The table below gives the elastic constant C12, maximum zone-centre phonon frequency without LO shift and formation energy of 17 crystals that contain palladium, which I calculated with PBE in CP2K 2026.2. I did not calculate the mean atomic mass. It follows from the chemical formula.

| crystal | mean atomic mass (u) | C12 (GPa) | max. phonon at Γ, no LO shift (cm⁻¹) | formation energy (eV/atom) |
|---|---|---|---|---|
| YPdBi (half-Heusler) | 135 | 54.70 | 152.0 | −0.951 |
| AlPd (CsCl type) | 67 | 136.80 | 225.1 | −0.842 |
| BaPd2AsP (P4mm) | 91 | 27.74 | 270.7 | −0.740 |
| SrGa2Pd2 (I4/mmm) | 88 | 41.88 | 211.3 | −0.673 |
| LaPd2Sn (P4/mmm) | 118 | 72.66 | 139.2 | −0.624 |
| ZrTiPd2Sn2 (P-4m2) | 98 | 71.67 | 213.0 | −0.610 |
| LiPd (CsCl type) | 57 | 63.33 | 364.9 | −0.366 |
| AgAuPd6Sn4 (P-3m1) | 118 | 115.40 | 166.8 | −0.287 |
| CoPd2Si6 (I4/mmm) | 49 | 71.33 | 380.2 | −0.243 |
| Pd2SiGe (P4/mmm) | 78 | 116.51 | 181.7 | −0.214 |
| PdIrGe (P4/nmm) | 124 | 120.20 | 268.9 | −0.189 |
| PdPtSe2 (P-3m1) | 115 | 114.19 | 163.3 | −0.176 |
| Pd8PI (P-4) | 101 | 102.29 | 316.3 | −0.117 |
| AgAuPd2 (Heusler) | 129 | 137.67 | 170.5 | −0.029 |
| Pd3Ir (Cu3Au type) | 128 | 173.72 | 224.3 | 0.159 |
| Pd3Ru (Cu3Au type) | 105 | 164.32 | 219.0 | 0.202 |
| PdRu (P4/mmm) | 104 | 155.89 | 203.8 | 0.268 |

At the top end of elastic constant C12 is Pd3Ir with 173.72 GPa. At the bottom end is BaPd2AsP with 27.74 GPa. I see a general tendency for formation energy and elastic constant C12 to increase together. CoPd2Si6 and AlPd go against this: CoPd2Si6 has the higher formation energy of the two (−0.243 eV/atom against −0.842 eV/atom), yet its elastic constant C12 is lower (71.33 GPa against 136.80 GPa).